This table lists the density of states near the Fermi level, minimum optical phonon frequency, density of states at the Fermi level and maximum zone-centre phonon frequency without LO shift of 12 crystals of two elements. All values were calculated with PBEsol in VASP 6.6.1.

\begin{tabular}{lrrrrr}
\hline
crystal & structure & DOS within 0.2 eV of the Fermi level (states/eV per atom) & min. optical phonon at Γ (cm⁻¹) & DOS at the Fermi level (states/eV per atom) & max. phonon at Γ, no LO shift (cm⁻¹) \\
\hline
Ge7C & P-43m & 0.098 & 81.6 & 0.109 & 488.4 \\
NiSi & Pmmn & 0.276 & 178.5 & 0.268 & 415.8 \\
Pt3Pb & Cu3Au type & 0.282 & 84.9 & 0.306 & 157.5 \\
Pt3Sn & Cu3Au type & 0.296 & 91.1 & 0.310 & 176.5 \\
TaZn2 & cubic Laves & 0.382 & 103.4 & 0.363 & 346.2 \\
BaPb & Cmcm & 0.435 & 41.0 & 0.404 & 103.2 \\
Al3In & I4/mmm & 0.451 & 125.8 & 0.450 & 254.3 \\
PtO2 & rutile & 0.510 & -209.9 & 0.518 & 738.2 \\
RuO2 & rutile & 0.573 & 179.2 & 0.575 & 716.6 \\
BaGa2 & P6/mmm & 0.685 & 78.7 & 0.777 & 199.8 \\
InPt3 & Cu3Au type & 0.743 & 103.2 & 0.808 & 187.2 \\
Ta5Nb & P2/m & 1.313 & 64.3 & 1.261 & 174.5 \\
\hline
\end{tabular}

For Ta5Nb the density of states at the Fermi level is 1.261 states/eV per atom. No crystal in the table goes above that. For Ge7C it is 0.109 states/eV per atom, and none goes below. Try ranking the rows. By density of states at the Fermi level or by density of states near the Fermi level, the sequence is identical. Not one crystal changes place.

A word on signs. The table lists imaginary phonon frequencies as negative values. Any such value tells us that this form of the structure is not stable.